In the following table, 11 sulfur vacancies in crystals that contain sulfur are compared by their defect formation energy and maximum gap near the Fermi level, as calculated with PBEsol in Quantum ESPRESSO.

```
crystal	crystal structure	defect	defect formation energy (eV)	max. gap near the Fermi level (eV)
Al2S3	R-3c	S vacancy, cell of 39 atoms	3.890	1.90
Rb2S	Pnma	S vacancy, cell of 23 atoms	3.846	1.44
MgZn2S3	P3m1	S vacancy (next to 4 Zn), cell of 23 atoms	3.781	1.53
ZnS	P6_3mc	S vacancy (site 3 of 4), cell of 47 atoms	3.667	1.98
Cd2SeS	Cm	S vacancy (site 1 of 3), cell of 35 atoms	2.731	1.31
Bi2SO2	I4/mmm	S vacancy, cell of 24 atoms	2.726	0.69
Cd4Te2SeS	Pmm2	S vacancy, cell of 31 atoms	2.555	1.07
CdHgSeS	R3m	S vacancy, −3% biaxial strain in the (0001) plane, cell of 27 atoms	1.543	0.72
KCSN	Pbcm	S vacancy, cell of 31 atoms	1.396	3.99
SiS2	I-42d	S vacancy, cell of 23 atoms	1.218	2.67
NaS	P-62m	S vacancy (site 2 of 2), cell of 35 atoms	0.636	1.04
```

Values of the defect formation energy extend from 3.890 eV in the case of the S vacancy in Al2S3 to 0.636 eV in the case of the S vacancy in NaS. For the crystals listed, the defect formation energy varies without any clear dependence on the maximum gap near the Fermi level.

The defects are neutral, and their energies refer to atoms exchanged with the pure elements.